Below are 10 crystals of space group R3m with their refractive index, band gap, birefringence and mean nearest-neighbour distance. All values were calculated with PBE in VASP 6.6.1.

```
crystal    long-wavelength refractive index  band gap (eV)  birefringence, extraordinary less ordinary index  mean nearest-neighbour distance (Å)
RbScPBr                                2.44          2.098                                            -0.522                                2.890
BaTi2PbO6                              2.53          2.610                                            -0.193                                2.027
BaTiO3                                 2.35          2.566                                            -0.146                                2.058
BaSrTi2O6                              2.39          2.353                                            -0.108                                2.055
K2TaNbO6                               2.30          2.278                                            -0.071                                2.099
ScBN2                                  2.78          2.529                                            -0.071                                1.709
LiAlO2                                 1.73          5.404                                            -0.064                                1.895
CsKICl                                 1.61          3.793                                             0.000                                3.447
CsNaICl                                1.67          3.512                                             0.010                                3.247
NaCNO                                  1.46          4.431                                             0.258                                1.522
```

NaCNO has the highest birefringence in the table, at 0.258, and RbScPBr the lowest, at -0.522. Broadly, the higher the birefringence, the lower the refractive index, though the rule is not strict. ScBN2 goes against this: its birefringence is higher than that of BaTiO3 (-0.071 against -0.146), yet its refractive index is higher (2.78 against 2.35).